Here are 6 crystals of space group Pn-3m with their lattice parameter a, elastic constant C11 and band gap. The values come from r2SCAN calculations run in the unnamed plane-wave code.

```
crystal  a (Å)  C11 (GPa)  band gap (eV)
Cu2O     4.246        139           0.79
Ag2O     4.757         84           0.24
Cu2Se    5.177         59           1.92
In2O     5.025         87           0.00
Cu2S     4.907         74           1.66
Na2O     4.988         28           1.07
```

As a rule, though with exceptions, the band gap is smaller where the elastic constant C11 is higher. This does not hold for Cu2O and Ag2O, though: the elastic constant C11 of Cu2O is higher (139 GPa compared with 84 GPa), yet its band gap is larger than that of Ag2O (0.79 eV compared with 0.24 eV).

Down one group: Cu2O 139 GPa, Cu2S 74 GPa, Cu2Se 59 GPa. The elastic constant C11 decreases at each step. The elastic constant C11 runs from 28 GPa for Na2O up to 139 GPa for Cu2O.